We calculated Young's modulus, elastic constant C11 and elastic constant C44 for 18 crystals of space group Pm-3m with PET-OMAD-S, using UPET, and put the results in the table below.

```
crystal   Young's modulus (GPa)  C11 (GPa)  C44 (GPa)
SrB6                      269.5      388.1         82
Y3TlC                     150.1      169.4         61
CaB6                      188.0      404.0         33
Ca3SbN                    124.0      131.6         54
HfNb3N4                   405.7      645.8        115
TeSe7                      43.5      118.9          8
Na3SI                      29.6       47.9          8
Te3Se5                     54.2      131.2         10
Te5Se3                     42.8      122.2          7
YGa3N4                    296.4      295.9        144
LuRh3B                    194.3      328.5         57
ZrW3N4                    311.7      648.6         75
GaIn3N4                   266.4      281.2        132
Sb                         79.1      144.9         18
HfTa3CN3                  390.2      667.1        100
Lu3PbC                    146.7      188.5         51
Te                         17.9       80.0          2
BaB6                      332.2      387.1        130
```

- In most cases, a crystal with a higher elastic constant C44 also has a higher Young's modulus.
- One exception is YGa3N4 against HfNb3N4: YGa3N4 has the higher elastic constant C44 (144 GPa versus 115 GPa), but its Young's modulus is lower, 296.4 GPa versus 405.7 GPa.
- The highest elastic constant C44 in the table belongs to YGa3N4, at 144 GPa, and the lowest to Te, at 2 GPa.